Crystals that contain rhodium: Fermi velocity and density of states near the Fermi level

The table below lists the Fermi velocity and density of states near the Fermi level of 7 crystals that contain rhodium, calculated with revPBE in FLEUR. The geometries come from an earlier relaxation with PBE. Note the mean atomic mass column: it comes straight from the formula rather than from the calculations.

```
crystal,structure,mean Fermi velocity (×10⁵ m/s),mean atomic mass (u),DOS within 0.2 eV of the Fermi level (states/eV per atom)
Pt2Rh,CdI2 type,3.53,164,1.9
Cu2Rh,I4/mmm,3.19,77,1.1
RhRe,P4/mmm,5.05,145,0.9
Mn2PdRh,P4/mmm,3.78,80,0.5
RhMo2,fluorite,3.56,98,1.2
TaCoRhIr,Pmmm,4.01,134,0.6
Al2CuRh,Heusler,8.38,55,0.4
```

The density of states near the Fermi level ranges from 0.4 states/eV per atom for Al2CuRh to 1.9 states/eV per atom for Pt2Rh. The Fermi velocity and the density of states near the Fermi level broadly move in opposite directions. A crystal with a higher Fermi velocity will usually have a lower density of states near the Fermi level, though not always.

The trend does not hold everywhere. Compare RhRe and Mn2PdRh, with a Fermi velocity of 5.05 ×10⁵ m/s and 3.78 ×10⁵ m/s respectively. Although RhRe has the higher Fermi velocity, its density of states near the Fermi level of 0.9 states/eV per atom is higher than the 0.5 states/eV per atom found for Mn2PdRh. With a Fermi velocity of 3.53 ×10⁵ m/s, Pt2Rh is very close to RhMo2 (3.56 ×10⁵ m/s), but the density of states near the Fermi level differs markedly between the two (1.9 states/eV per atom against 1.2 states/eV per atom).